Calculation setup: PET-OMat-S+D3(BJ), code UPET. The table gives formation energy, Young's modulus, volume per atom and elastic constant C13 for 6 crystals that contain gallium.

| crystal | structure | formation energy (eV/atom) | Young's modulus (GPa) | volume per atom (Å³) | C13 (GPa) |
|---|---|---|---|---|---|
| Sc4Al2GaN7 | R3m | -1.59 | 332.75 | 10.1 | 100 |
| Ga4In3P7 | R3m | -0.28 | 96.44 | 22.5 | 40 |
| Al4GaAs5 | R3m | -0.39 | 101.29 | 22.8 | 37 |
| GaInS2 | P6_3mc | -0.63 | 41.80 | 23.8 | 12 |
| Al3Ga5Se8 | P3m1 | -0.60 | 44.62 | 24.5 | 8 |
| AlGaCu2Te4 | I-4 | -0.23 | 61.82 | 26.9 | 47 |

The elastic constant C13 of Sc4Al2GaN7 is the highest in the set (100 GPa), and that of Al3Ga5Se8 is the lowest (8 GPa). Crystals with a higher Young's modulus tend to have a higher elastic constant C13 as well, though not without exceptions. Al4GaAs5 and AlGaCu2Te4 do not fit the tendency. The Young's modulus of Al4GaAs5 is higher (101.29 GPa against 61.82 GPa), while its elastic constant C13 is lower (37 GPa against 47 GPa).